**Computed elastic constant C13 and longitudinal speed of sound of crystals that contain zinc**

We calculate the elastic constant C13 and longitudinal speed of sound of 12 crystals that contain zinc with PET-OMAD-S, using UPET 0.3.1, and collect the results in the table below.

<table>
<tr><th>crystal</th><th>structure</th><th>C13 (GPa)</th><th>longitudinal speed of sound (km/s)</th></tr>
<tr><td>ZnHgTeS</td><td>R3m</td><td>34.05</td><td>3.4</td></tr>
<tr><td>Zn2Cd2Te3Se</td><td>R3m</td><td>30.95</td><td>3.5</td></tr>
<tr><td>ZnAl2Te4</td><td>P-42m</td><td>25.41</td><td>3.5</td></tr>
<tr><td>Zn2TeSe</td><td>P-4m2</td><td>43.66</td><td>4.0</td></tr>
<tr><td>Mg2Zn3Hg3S8</td><td>P3m1</td><td>45.88</td><td>4.1</td></tr>
<tr><td>MgZn4Hg3S8</td><td>R3m</td><td>45.56</td><td>4.2</td></tr>
<tr><td>SrZn3Cu2</td><td>P6/mmm</td><td>61.28</td><td>4.2</td></tr>
<tr><td>SrZnCuGe2</td><td>I-4m2</td><td>47.08</td><td>4.2</td></tr>
<tr><td>Zn2CdSe2S</td><td>I-4m2</td><td>52.48</td><td>4.3</td></tr>
<tr><td>MgZn2Cu</td><td>P4/mmm</td><td>70.28</td><td>4.4</td></tr>
<tr><td>ZnCdO2</td><td>P3m1</td><td>92.54</td><td>4.9</td></tr>
<tr><td>CaZn2P2</td><td>P-3m1</td><td>39.87</td><td>5.6</td></tr>
</table>

The table shows a tendency for the longitudinal speed of sound to increase with the elastic constant C13. A comparison of SrZn3Cu2 and CaZn2P2 runs against this tendency. SrZn3Cu2 has the higher elastic constant C13 of the two (61.28 GPa against 39.87 GPa), while its longitudinal speed of sound (4.2 km/s) is lower than that of CaZn2P2 (5.6 km/s). The elastic constant C13 is highest for ZnCdO2, at 92.54 GPa, and lowest for ZnAl2Te4, at 25.41 GPa. For the 4 crystals that contain tellurium, the mean elastic constant C13 is 33.52 GPa, compared with 56.87 GPa for the rest.